# Computed ionisation energy, electron affinity and minimum direct gap for films with (001) faces

For 16 films with (001) faces, the ionisation energy, electron affinity and minimum direct gap were calculated with LDA using GPAW and are given below.

```
crystal        crystal structure                     film  ionisation energy (eV)  electron affinity (eV)  minimum direct gap (eV)
LiBeAs(001)               P4/nmm                   18.2 Å                     3.4                    2.34                    1.082
Sc2AlN3(001)                Cmcm                    8.7 Å                     3.9                    3.32                    0.554
Na4Br2O(001)              I4/mmm                   21.8 Å                     4.5                    2.37                    2.127
PbS(001)               rock salt                   11.7 Å                     4.6                    3.58                    1.021
SiGe(001)                   Pmma         22.0 Å, H-capped                     4.6                    4.05                    0.559
Mg2SO(001)                     –    8 Å, S at the surface                     4.7                    4.28                    1.101
BaSnPbO4(001)                  –  13 Å, Pb at the surface                     5.4                    3.03                    2.811
HfO2(001)                 rutile                    8.0 Å                     5.5                    2.31                    3.201
RbF(001)               rock salt                    8.2 Å                     6.1                    0.97                    5.221
Si5Se2O8(001)                  –   9 Å, Se at the surface                     6.7                    4.46                    2.249
Ta2O5(001)                  C2/m                   13.8 Å                     6.7                    4.66                    2.233
ScTaO4(001)                 P2/c                    7.6 Å                     6.8                    3.87                    2.933
Si5S2O8(001)                   –    9 Å, S at the surface                     7.2                    4.44                    2.808
AlGaO3(001)                 C2/m                   11.0 Å                     7.2                    5.67                    1.648
ZnSnO3(001)                 C2/m                    5.8 Å                     7.9                    5.92                    2.156
SiO2(001)               P4_32_12                    8.6 Å                     8.1                    4.48                    3.718
```

Crystals with a higher ionisation energy tend to have a larger electron affinity as well. The trend does not hold for RbF(001) and Sc2AlN3(001). Although the ionisation energy of RbF(001) is higher (6.1 eV versus 3.9 eV), its electron affinity, 0.97 eV, is smaller than that of Sc2AlN3(001), 3.32 eV.